**Crystals of four elements: formation energy and mean nearest-neighbour distance**

The table lists the formation energy and mean nearest-neighbour distance of 20 crystals of four elements. All values were calculated with PET-OMat-S+D3(BJ) in UPET.

| crystal | formation energy (eV/atom) | mean nearest-neighbour distance (Å) |
|---|---|---|
| In5CuSe4S4 (Cmm2) | −0.5351 | 2.4674 |
| K2VAgSe4 (Fddd) | −0.8159 | 2.6004 |
| Y3Al3In2N8 (Pm) | −1.1193 | 2.0113 |
| AlGa2As2N (I-4m2) | −0.2037 | 2.2485 |
| Ge2Sn2SeS7 (P3m1) | −0.3916 | 2.5179 |
| Sc2Sb2Te3S3 (Cm) | −0.9217 | 2.6549 |
| Sc2AlGaN4 (P4/mmm) | −1.3378 | 2.1309 |
| MgZn3Pb2Se6 (P31m) | −0.5567 | 2.5526 |
| Hg4TeSe2S (P-42m) | −0.1354 | 2.6450 |
| Ti2BrN2Cl (R3m) | −1.6109 | 2.2258 |
| ZrHfSe2S2 (P3m1) | −1.5147 | 2.5917 |
| AsPTeSe2 (Cm) | −0.0203 | 2.5051 |
| Bi2Sb4Te8Se (Cm) | −0.1731 | 2.9956 |
| Cu2ZnSnSe4 (I-4) | −0.3399 | 2.4279 |
| HfPtSe2S2 (Pm) | −0.8969 | 2.4828 |
| Ga5InBi3As3 (P3m1) | −0.0168 | 2.5861 |
| AlB5SbN5 (Cm) | −0.8396 | 1.5553 |
| HfTiSe2S2 (P3m1) | −1.3708 | 2.5206 |
| K5SrCaP3 (I-4m2) | −0.5420 | 3.2182 |
| AsPN2Cl4 (Cm) | −0.5194 | 1.8605 |

The mean nearest-neighbour distance of K5SrCaP3 is the largest in this set, at 3.2182 Å. At the other end, AlB5SbN5 has a mean nearest-neighbour distance of 1.5553 Å. The data give no sign of a systematic connection between formation energy and mean nearest-neighbour distance. The formation energy of In5CuSe4S4 (−0.5351 eV/atom) is close to that of K5SrCaP3 (−0.5420 eV/atom). The mean nearest-neighbour distance, however, is 2.4674 Å for In5CuSe4S4 and 3.2182 Å for K5SrCaP3.